**Calculated band gap, mean nearest-neighbour distance and effective hole mass of crystals of space group P-4m2**

The table lists the calculated band gap, mean nearest-neighbour distance and effective hole mass of 8 crystals of space group P-4m2, obtained with PBE+D3(BJ) in CP2K 2026.2.

| crystal | band gap (eV) | mean nearest-neighbour distance (Å) | hole mass (mₑ) |
|---|---|---|---|
| MgHgS2 | 1.09 | 2.4854 | 0.343 |
| CdHgCl4 | 1.84 | 2.5415 | 0.972 |
| ZnHgI4 | 1.50 | 2.7509 | 0.591 |
| Al2SbP | 0.63 | 2.4696 | 0.242 |
| InAlSb2 | 0.51 | 2.7231 | 0.083 |
| ZnCdTeSe | 0.60 | 2.6025 | 0.156 |
| Cs2Pb2I3Cl3 | 1.73 | 3.1917 | 0.224 |
| Cd2TeSe | 0.48 | 2.7177 | 0.128 |

In general, the effective hole mass is larger for crystals whose band gap is larger. Cs2Pb2I3Cl3 runs against this tendency: its band gap is larger than that of MgHgS2 (1.73 eV vs. 1.09 eV), but its effective hole mass is smaller (0.224 mₑ vs. 0.343 mₑ). The mean band gap is 1.48 eV for the 3 crystals that contain mercury and 0.79 eV for the others. The band gap is largest for CdHgCl4 (1.84 eV) and smallest for Cd2TeSe (0.48 eV).